The table below covers 15 crystals of space group R3m. The minimum direct gaps in it were calculated with MS2, using GPAW 26.7.0. Before these calculations, the crystal structures had already been relaxed with PBEsol. Unlike the other values, the mean atomic mass doesn't come from a calculation. The formula fixes it.

```
crystal     minimum direct gap (eV)  mean atomic mass (u)
Cd2SeS                          1.0                 83.96
LiGaO2                          1.2                 27.17
InCuAsCl                        0.3                 72.18
Ga2AsP                          1.5                 61.34
ZnCdTeSe                        0.2                 96.09
Ga2O3                           2.1                 37.49
Al2AsP                          2.6                 39.96
YScN2                           2.5                 40.47
AlBSbAs                         1.6                 58.62
HfFe2MoSb2                      0.7                104.94
GeSnTeS                         0.2                 87.75
In2AsP                          0.4                 83.88
AlInAs2                         1.0                 72.91
NaAgBrCl                        2.8                 61.55
Si2GeSn                         0.6                 61.88
```

There's a tendency here in the other direction. Where the minimum direct gap is larger, the mean atomic mass is usually lower. If you compare NaAgBrCl with LiGaO2, it goes against the trend. NaAgBrCl has the larger minimum direct gap (2.8 eV against 1.2 eV), and still its mean atomic mass (61.55 u) is higher than that of LiGaO2 (27.17 u).

Going by the trend, Cd2SeS has the larger minimum direct gap, 1.0 eV against 0.3 eV for InCuAsCl, so one would expect the usual ordering in mean atomic mass. It does not hold here either, since 83.96 u for Cd2SeS is higher than 72.18 u for InCuAsCl. Averaged over the 3 crystals that contain indium, the minimum direct gap is 0.6 eV, while the others come to 1.4 eV.